For this exercise, the surface energy and mean nearest-neighbour distance of 9 films with (110) faces were calculated with PET-OMat-S, using UPET, and collected in the table below.

```
crystal       crystal structure    film  surface energy (J/m²)  mean nearest-neighbour distance (Å)
LiZn(110)             CsCl type  17.2 Å                   0.58                                 2.68
NiSiAs(110)        half-Heusler   7.9 Å                   0.65                                 2.37
IrSn4(110)                 Ccce  11.3 Å                   0.67                                 2.71
TiNbCN(110)              P4/mmm   8.7 Å                   1.01                                 2.11
AlPt(110)             CsCl type   4.3 Å                   1.07                                 2.62
Mn2PdPt(110)               Pmmm   4.4 Å                   1.26                                 2.63
MnGa(110)                P4/mmm  15.1 Å                   1.30                                 2.63
Ni5Pt(110)                 Pmmm   4.2 Å                   1.84                                 2.44
Co(110)                     fcc  11.2 Å                   2.50                                 2.42
```

The mean nearest-neighbour distance did not follow the surface energy in any clear way here. At one end of the range stood Co(110), with a surface energy of 2.50 J/m², the highest surface energy in the table. At the other end stood LiZn(110), with 0.58 J/m².